Calculated change in volume per atom and distance to the site's neighbours of gallium-doped crystals

Calculated change in volume per atom and distance to the site's neighbours are tabulated for 6 gallium-doped crystals. Calculations were done with LAK in VASP.

```
crystal,crystal structure,defect,change in volume (%),mean distance to neighbours (Å)
Si2GeSn,R3m,"Ga-doped, cell of 28 atoms",-1.9,2.436
BSb,zinc blende,"Ga-doped, cell of 54 atoms",2.1,2.518
W3Si5Ge,Fmm2,"Ga-doped, cell of 27 atoms",0.7,2.670
Pt,fcc,"Ga-doped, cell of 27 atoms",-0.5,2.786
ZnAl6,R-3m,"Ga-doped, cell of 28 atoms",0.2,2.824
Cd3Te2Se,C222,"Ga-doped, cell of 24 atoms",-0.3,2.852
```

No consistent trend links the change in volume per atom to the distance to the site's neighbours across these crystals.